**Table of Fermi velocity and density of states near the Fermi level for crystals with the Heusler structure**

For 7 crystals with the Heusler structure, the table gives the Fermi velocity and density of states near the Fermi level as we calculate them with PBE, using FLEUR. The mean atomic mass does not come from the calculations: it follows from the formula.

| crystal | mean atomic mass (u) | mean Fermi velocity (×10⁵ m/s) | DOS within 0.2 eV of the Fermi level (states/eV per atom) |
|---|---|---|---|
| VCo2Pb | 94.0 | 1.464 | 0.99 |
| ZnAg2Ge | 88.4 | 9.953 | 0.32 |
| LiGa2Au | 85.8 | 10.364 | 0.29 |
| VCo2Sn | 71.9 | 1.667 | 0.91 |
| ScInNi2 | 69.3 | 4.877 | 0.63 |
| LiNi2Sn | 60.8 | 5.209 | 0.64 |
| VCo2Ge | 60.4 | 1.846 | 0.87 |

In most cases, a higher Fermi velocity goes with a lower density of states near the Fermi level. LiNi2Sn and ScInNi2 go against this tendency. The Fermi velocity of LiNi2Sn is higher (5.209 ×10⁵ m/s against 4.877 ×10⁵ m/s), yet its density of states near the Fermi level is higher (0.64 states/eV per atom against 0.63 states/eV per atom).